**Calculated mean nearest-neighbour distance and net spin moment per atom of crystals that contain chlorine**

The following table holds the mean nearest-neighbour distance and net spin moment per atom of 12 crystals that contain chlorine. The values come from calculations in VASP with PBE+D3(BJ).

| crystal | structure | mean nearest-neighbour distance (Å) | net moment per atom (μB) |
|---|---|---|---|
| NiICl | R3m | 2.535 | 0.667 |
| VSbCl | P3m1 | 2.510 | 0.370 |
| VCl2 | CdI2 type | 2.472 | 1.000 |
| VSeBrCl | Imm2 | 2.426 | 0.273 |
| CuCl2 | R-3m | 2.420 | 0.333 |
| VCl3 | R-3 | 2.367 | 0.500 |
| ZnCu2Cl6 | C2/m | 2.314 | 0.222 |
| HfVCl8 | P2 | 2.307 | 0.100 |
| FeCuPCl | Pmm2 | 2.295 | 0.000 |
| Sr3Fe2Cl2O5 | I4/mmm | 2.283 | 0.642 |
| BeCuCl4 | P-4m2 | 2.141 | 0.042 |
| LiVNCl | P-6m2 | 2.136 | 0.097 |

The net spin moment per atom ranges from 0.000 μB for FeCuPCl to 1.000 μB for VCl2. In most cases, a larger mean nearest-neighbour distance goes with a larger net spin moment per atom.

VSeBrCl and Sr3Fe2Cl2O5 depart from this tendency. The mean nearest-neighbour distance of VSeBrCl is larger (2.426 Å against 2.283 Å), but its net spin moment per atom is smaller (0.273 μB against 0.642 μB). FeCuPCl and Sr3Fe2Cl2O5 have nearly the same mean nearest-neighbour distance (2.295 Å and 2.283 Å) but clearly different net spin moments per atom (0.000 μB and 0.642 μB).